Table of bulk modulus, shear modulus, maximum zone-centre phonon frequency without LO shift and volume per atom for crystals of space group Amm2 that contain silicon

Calculations with PET-OMat-S in UPET gave the bulk modulus, shear modulus, maximum zone-centre phonon frequency without LO shift and volume per atom of 11 crystals of space group Amm2 that contain silicon, which are listed in the table.

| crystal | bulk modulus (GPa) | shear modulus (GPa) | max. phonon at Γ, no LO shift (cm⁻¹) | volume per atom (Å³) |
|---|---|---|---|---|
| VWSi4 | 181.72 | 96.7 | 387.6 | 13.440 |
| Zr2VCo3Si3 | 169.96 | 87.1 | 411.4 | 13.899 |
| Co3Pd2RuSi3 | 200.71 | 77.2 | 404.6 | 12.509 |
| Ti2VSi3 | 144.67 | 72.2 | 391.7 | 14.068 |
| Co5PtSi3 | 185.72 | 67.6 | 466.1 | 12.021 |
| Si7C | 96.06 | 64.0 | 629.4 | 17.587 |
| ZrTiPdSi3 | 124.63 | 54.2 | 345.0 | 16.044 |
| Pd5PtSi3 | 177.73 | 53.5 | 367.3 | 14.526 |
| TiCoSi4 | 129.75 | 44.4 | 419.0 | 13.161 |
| ZrSiGe2 | 83.83 | 38.4 | 327.9 | 21.021 |
| La2AlSi | 52.07 | 32.4 | 323.1 | 27.330 |

La2AlSi came out with the largest volume per atom (27.330 Å³), while Co5PtSi3 had the smallest (12.021 Å³). In most pairs of crystals, the one with the larger volume per atom had the lower bulk modulus.

Pd5PtSi3 and TiCoSi4 did not fit this. The volume per atom of Pd5PtSi3 was larger (14.526 Å³ against 13.161 Å³), but its bulk modulus, 177.73 GPa, was higher than the 129.75 GPa of TiCoSi4. Averaged over the 4 crystals that contain cobalt, the volume per atom was 12.898 Å³. For the remaining crystals the mean was 17.717 Å³.